For 11 crystals of three elements, the table gives the mean nearest-neighbour distances as calculated in VASP 6.6.1 at the LDA level. The mean atomic mass is not a calculated result. It follows directly from the formula.

```
crystal           mean nearest-neighbour distance (Å)  mean atomic mass (u)
MgGeN2 (Pna2_1)                                  1.90                  31.2
Ti3SiS8 (R-3m)                                   2.34                  35.7
Al2CdS4 (spinel)                                 2.42                  42.1
Al7Co2Ni5 (P2/m)                                 2.44                  42.9
CoPdSi4 (P4/mmm)                                 2.33                  46.3
ZnCdSe2 (P3m1)                                   2.47                  83.9
Y3Ga3In2 (P-6m2)                                 3.02                  88.2
W4MoN5 (P-6m2)                                   2.16                  90.1
HfSnSe4 (P2/m)                                   2.66                 102.2
In4CoPd (P4/mmm)                                 2.64                 104.1
CoPt6Si (P4/mmm)                                 2.71                 157.2
```

The mean nearest-neighbour distance ranges from 1.90 Å for MgGeN2 to 3.02 Å for Y3Ga3In2. The mean nearest-neighbour distance and the mean atomic mass tend to rise together: a larger mean nearest-neighbour distance usually comes with a higher mean atomic mass. The tendency does not hold for Al7Co2Ni5 and W4MoN5. Although Al7Co2Ni5 has a larger mean nearest-neighbour distance (2.44 Å against 2.16 Å), its mean atomic mass of 42.9 u is lower than the 90.1 u of W4MoN5. Y3Ga3In2 and In4CoPd also go against the tendency. With 3.02 Å, Y3Ga3In2 has a larger mean nearest-neighbour distance than In4CoPd with 2.64 Å. Its mean atomic mass is nevertheless lower: 88.2 u against 104.1 u.